### Point defects in crystals that contain gallium compared by maximum atomic spin moment, defect formation energy, gap between filled and empty levels and outward shift of the neighbours

This table gives the maximum atomic spin moment, defect formation energy, gap between filled and empty levels and outward shift of the neighbours of 7 point defects in crystals that contain gallium. The figures were calculated, using r2SCAN within VASP.

```
crystal     crystal structure                                               defect  max. spin moment of an atom (μB)  defect formation energy (eV)  gap between filled and empty levels (eV)  mean outward shift of neighbours (Å)
Al2Ga2InN5                R3m  N vacancy (next to 3 Ga and 1 In), cell of 29 atoms                             0.101                         3.554                                      0.00                                 -0.07
LiGaSiO4                 C2/m                         Li vacancy, cell of 27 atoms                             0.163                         5.637                                      0.00                                  0.06
Ga2B3N5                    Cm            N vacancy (site 2 of 5), cell of 29 atoms                             0.173                         3.032                                      0.53                                  0.15
Al4GaAsP4                  Cm     Al-on-P antisite (site 2 of 4), cell of 30 atoms                             0.179                         4.792                                      0.00                                  0.17
ZnGa2O4                spinel                         Ga vacancy, cell of 27 atoms                             0.401                         9.596                                      0.00                                  0.18
Al3GaO6                    R3           Al vacancy (site 1 of 3), cell of 39 atoms                             0.508                        12.851                                      0.14                                  0.17
CrGaO3                    R3c                  Ga-on-Cr antisite, cell of 40 atoms                             2.901                         0.786                                      2.45                                 -0.01
```

The highest defect formation energy in the table belongs to the Al vacancy in Al3GaO6, at 12.851 eV, and the lowest to the Ga-on-Cr antisite in CrGaO3, at 0.786 eV. There is a tendency, rather than a strict rule, for a larger outward shift of the neighbours to accompany a higher defect formation energy. One case running against this is the N vacancy in Ga2B3N5, whose outward shift of the neighbours (0.15 Å) exceeds that of the N vacancy in Al2Ga2InN5 (-0.07 Å) while its defect formation energy (3.032 eV) is lower than that of the N vacancy in Al2Ga2InN5 (3.554 eV). The energies below are for neutral defects, where atoms are exchanged with the pure elements.